We calculated the bulk modulus, minimum optical phonon frequency, shear modulus and elastic constant C11 of 15 crystals that contain sodium with PET-OMAD-S, using UPET, and collected the results in the table below.

```
crystal        structure  bulk modulus (GPa)  min. optical phonon at Γ (cm⁻¹)  shear modulus (GPa)  C11 (GPa)
NaLiLa2Se4        P4/mmm                46.4                          −134.47                19.32      93.61
NaMo3O9           P6/mmm               164.6                          −130.23                92.73     326.85
NaGe3         Cu3Au type                52.5                           −91.60                19.81      76.07
NaSc2AgTe4        P4/mmm                55.2                           −50.87                25.29     111.70
NaYBi6            P4/mmm                51.0                            37.29                13.64      60.99
Na2Mg3Te4          P-43m                26.8                            51.02                 5.97      37.46
Na2Zn3Te4          P-43m                31.8                            52.12                 7.02      45.84
NaLiTe            P4/nmm                23.7                            68.48                14.52      48.36
NaZnAs            P4/nmm                39.8                            74.39                22.62      89.65
Na2LiPb            F-43m                18.1                            98.12                 6.88      20.97
NaYS2               R-3m                47.4                           125.54                32.07     104.08
NaLiPdH4           I-4m2                26.8                           153.62                11.14      54.91
NaScO2              R-3m               104.7                           162.93                72.60     268.24
NaMoSO               R3m                97.5                           165.44                49.51     182.04
NaAlGe      half-Heusler                54.2                           236.15                28.86     103.36
```

The range of shear modulus runs from 5.97 GPa for Na2Mg3Te4 up to 92.73 GPa for NaMo3O9. As a rule, a higher shear modulus comes with a higher elastic constant C11 here, with some exceptions. NaGe3 and NaLiLa2Se4 go against this. NaGe3 has the higher shear modulus (19.81 GPa against 19.32 GPa), yet its elastic constant C11 is lower (76.07 GPa against 93.61 GPa). In the table, 3 crystals contain oxygen. Their mean shear modulus is 71.61 GPa, compared with 17.26 GPa for the rest. A negative frequency in this table stands for an imaginary one. It means the structure is not stable in this form.